For this table we calculated the density and lattice parameter a of 10 crystals with the bcc structure, using BLYP as implemented in VASP.

<table>
<tr><th>crystal</th><th>density (g/cm³)</th><th>a (Å)</th></tr>
<tr><td>Ru</td><td>11.2</td><td>3.107</td></tr>
<tr><td>Os</td><td>20.5</td><td>3.137</td></tr>
<tr><td>Ir</td><td>19.9</td><td>3.175</td></tr>
<tr><td>Pd</td><td>10.7</td><td>3.207</td></tr>
<tr><td>Nb</td><td>8.2</td><td>3.350</td></tr>
<tr><td>Sb</td><td>6.7</td><td>3.916</td></tr>
<tr><td>Te</td><td>6.6</td><td>4.005</td></tr>
<tr><td>La</td><td>5.7</td><td>4.333</td></tr>
<tr><td>Ca</td><td>1.6</td><td>4.390</td></tr>
<tr><td>K</td><td>0.9</td><td>5.324</td></tr>
</table>

If you sort by lattice parameter a, K comes out on top with 5.324 Å, while Ru sits at the bottom with 3.107 Å. There is a general trend in the table for the density to be lower where the lattice parameter a is larger. One exception is Os. Its lattice parameter a is larger than that of Ru (3.137 Å against 3.107 Å), yet its density is higher (20.5 g/cm³ against 11.2 g/cm³).